### Table of band gap and birefringence for crystals that contain chlorine

I calculated the band gap and birefringence of 12 crystals that contain chlorine with PBEsol, using the unnamed code, and the table lists the results.

| crystal | structure | band gap (eV) | birefringence, extraordinary less ordinary index |
|---|---|---|---|
| K2AgSbCl6 | Fm-3m | 1.077 | 0.00 |
| Cs2PtCl5F | I4mm | 1.987 | -0.07 |
| K4I3Cl | Im-3m | 3.503 | 0.00 |
| Cs2ZrCl6 | Fm-3m | 3.626 | 0.00 |
| K3I2Cl | P-3m1 | 3.783 | -0.01 |
| LaClO | P4/nmm | 3.920 | -0.05 |
| AcClO | P4/nmm | 4.174 | -0.03 |
| Cs3Sr2PbCl9 | P-3m1 | 4.333 | -0.01 |
| Cs4Br3Cl | Im-3m | 4.568 | 0.00 |
| YClO | P4/nmm | 4.857 | -0.06 |
| CsCl | CsCl type | 5.227 | 0.00 |
| Li4BrCl3 | Pm-3m | 5.925 | 0.00 |

Knowing the band gap of a crystal in this table tells little about its birefringence. The largest band gap in the table belongs to Li4BrCl3 (5.925 eV), the smallest to K2AgSbCl6 (1.077 eV). Among the crystals that contain potassium, 3 in all, the band gap averages 2.788 eV. The remaining crystals average 4.291 eV.